The following table holds the volume per atom, maximum zone-centre phonon frequency without LO shift, density of states near the Fermi level and elastic constant C44 of 11 crystals that contain molybdenum. The values come from calculations in SIESTA 5.4.2 with LDA.

```
crystal,structure,volume per atom (Å³),"max. phonon at Γ, no LO shift (cm⁻¹)",DOS within 0.2 eV of the Fermi level (states/eV per atom),C44 (GPa)
AlRu2Mo,Heusler,13.697,322.83,0.879,125.9
MoSiC2,P-4m2,11.550,735.86,0.665,61.6
AgMo3,Cu3Au type,15.123,245.12,0.597,167.7
MoN,WC type,9.824,527.39,0.525,143.3
PtMoTe4,P-6m2,24.470,269.65,0.404,30.4
TaMoS4,P-6m2,17.575,451.26,0.388,17.8
ZrMoCN,R3m,10.940,660.22,0.356,200.8
WMoN2,P6_3/mmc,9.791,600.38,0.356,239.0
ZrMoN2,P-3m1,10.731,588.17,0.321,244.9
TiMoN2,P-3m1,9.463,643.15,0.273,289.5
ReMoO6,P4/mmm,13.204,901.12,0.152,64.4
```

Ordering the crystals by elastic constant C44 shows that the volume per atom is generally smaller where the elastic constant C44 is higher. The tendency does not hold for AgMo3 compared with MoSiC2. Although the elastic constant C44 of AgMo3 is higher, at 167.7 GPa against 61.6 GPa, its volume per atom of 15.123 Å³ is larger than the 11.550 Å³ of MoSiC2. Of all entries, TiMoN2 has the highest elastic constant C44 (289.5 GPa) and TaMoS4 the lowest elastic constant C44 (17.8 GPa). Measured volumes are usually slightly larger than those from LDA, so the calculated densities are slightly high.